Calculated values of volume per atom, effective hole mass and band gap across crystals that contain aluminium

The table lists the volume per atom, effective hole mass and band gap of 6 crystals that contain aluminium. We calculate all values with MS1 in VASP.

```
crystal     structure  volume per atom (Å³)  hole mass (mₑ)  band gap (eV)
Al6SbAs3P2       P3m1                  23.3             0.3            0.9
LaAlSe3          R-3c                  24.0             0.4            1.0
Al2GeSe         I-42d                  23.9             0.6            1.7
AlGa3Te2S4         Cm                  26.5             1.8            2.5
Al3GaTe2S4         Cm                  26.3             1.8            2.4
Al2TeS2        I4_1md                  26.3             1.9            3.2
```

The band gap and the effective hole mass follow a common trend: where the band gap is larger, the effective hole mass is usually larger too. The 3 crystals that contain sulfur have a mean effective hole mass of 1.8 mₑ, and the remaining ones a mean effective hole mass of 0.4 mₑ.